Using EAM in LAMMPS 22 Jul 2025, we calculated the minimum optical phonon frequency, Debye temperature and longitudinal speed of sound of 18 crystals of space group Pmmm, and the results are listed below.

| crystal | min. optical phonon at Γ (cm⁻¹) | elastic Debye temperature (K) | longitudinal speed of sound (km/s) |
|---|---|---|---|
| FeCoPdPt | 118 | 302.64 | 4.656 |
| Co3Pd | 113 | 348.50 | 5.104 |
| CoCu3 | 113 | 366.61 | 4.794 |
| Fe2Ni5Pt | 112 | 356.65 | 4.846 |
| Fe2CoNi4Pt | 109 | 347.31 | 4.797 |
| FeCoAuPd | 108 | 284.00 | 4.381 |
| Co2NiPt | 99 | 308.55 | 4.517 |
| Fe6Co5Pt | 96 | 403.34 | 5.499 |
| FeCoPd2 | 93 | 339.46 | 5.076 |
| CoNiPd2 | 92 | 329.69 | 4.884 |
| FePd3 | 91 | 311.06 | 4.917 |
| Ni3Au | 90 | 265.45 | 3.938 |
| CoNi2Pt | 90 | 318.29 | 4.578 |
| CuPd3 | 88 | 288.98 | 4.657 |
| Fe3Ni7PdPt | 84 | 334.15 | 4.726 |
| CoNiPt2 | 73 | 275.95 | 4.294 |
| FeNi2Pt | 71 | 306.99 | 4.458 |
| FeCoPt2 | 70 | 278.42 | 4.333 |

Of all entries, Fe6Co5Pt has the highest longitudinal speed of sound at 5.499 km/s, and Ni3Au has the lowest longitudinal speed of sound at 3.938 km/s. Crystals with a higher longitudinal speed of sound tend to have a higher Debye temperature as well, though there are exceptions. Counterexample: FeCoPd2, longitudinal speed of sound 5.076 km/s, Debye temperature 339.46 K, against CoCu3, longitudinal speed of sound 4.794 km/s, Debye temperature 366.61 K. The longitudinal speed of sound is higher for FeCoPd2, the Debye temperature lower. FePd3 also breaks the pattern relative to Fe2CoNi4Pt. With 4.917 km/s, its longitudinal speed of sound is higher than the 4.797 km/s of Fe2CoNi4Pt, while its Debye temperature is lower, at 311.06 K compared with 347.31 K.